Using PBE in VASP, band gap and surface energy were calculated for 15 films that contain cadmium, and the table gives the results.

```
crystal            crystal structure    film  band gap (eV)  surface energy (J/m²)
MnCdTe2(11-20)                 P-3m1   4.2 Å          0.460                   0.05
CdHgS2(11-20)                   P3m1   4.2 Å          1.874                   0.18
HgCdSe2(110)                  Pmn2_1  11.4 Å          0.673                   0.18
Cd3Hg2SeS4(11-20)                R3m   4.2 Å          1.660                   0.19
CdBiS2Br(100)                   C2/m  13.2 Å          0.811                   0.30
CdSO4(100)                    Pmn2_1  13.1 Å          2.761                   0.32
CdAs(001)                       Pbca   8.2 Å          0.670                   0.33
MgCdS2(11-20)                   P3m1   4.1 Å          2.917                   0.36
Ba4CdHgSn2(10-10)               R-3m   6.9 Å          0.000                   0.49
Li2MgCd(110)                 Heusler  11.8 Å          0.000                   0.65
CdPdO2(110)                     Pmna   7.0 Å          0.407                   0.87
CdO(110)                   rock salt  15.2 Å          0.000                   1.15
CdCo2Si(110)                  P4/mmm   3.9 Å          0.000                   1.63
MgZn2CdO4(010)                  Amm2  12.0 Å          0.000                   2.15
Mg2ZnCdO4(010)                  Amm2   4.0 Å          0.000                   2.84
```

In most cases, the surface energy is lower where the band gap is larger. Against the trend, the surface energy of MgCdS2(11-20) (0.36 J/m²) is higher than that of MnCdTe2(11-20) (0.05 J/m²), even though the band gap of MgCdS2(11-20) is larger, 2.917 eV against 0.460 eV.